The density of states near the Fermi level and work function of films that contain rhodium

The table below lists the density of states near the Fermi level and work function of 9 films that contain rhodium, all calculated with PBEsol in VASP.

\begin{tabular}{lrrrr}
\hline
crystal & crystal structure & film & DOS within 0.2 eV of the Fermi level (states/eV per atom) & work function (eV) \\
\hline
PtRh(11-20) & R-3m & 5.5 Å & 2.005 & 5.19 \\
PdRh(10-11) & R-3m & 9.3 Å & 1.768 & 5.12 \\
AlCoRh2(100) & – & 8 Å, Al at the surface & 1.140 & 4.91 \\
Al2NiRh(110) & P4/mmm & 10.4 Å & 0.467 & 4.84 \\
RhTe2(100) & Pnnm & 8.1 Å & 0.641 & 4.63 \\
BaRh2As2(101) & I4/mmm & 3.8 Å & 1.133 & 4.37 \\
FeRh2(110) & – & 8 Å, Fe at the surface & 1.293 & 4.19 \\
Zr2Nb3Rh5(101) & – & 11 Å, Zr at the surface & 0.856 & 4.09 \\
LaRh2B2C(100) & I4/mmm & 7.7 Å & 0.362 & 4.02 \\
\hline
\end{tabular}

The two ends of the range in work function are marked by PtRh(11-20), with 5.19 eV, and by LaRh2B2C(100), with 4.02 eV. Sorting the crystals by work function reveals a general tendency for the density of states near the Fermi level to be higher where the work function is larger. The trend does not hold for every pair. For Al2NiRh(110) the work function is 4.84 eV, larger than the 4.19 eV of FeRh2(110), but the density of states near the Fermi level of Al2NiRh(110) is 0.467 states/eV per atom, which is lower than the 1.293 states/eV per atom found for FeRh2(110).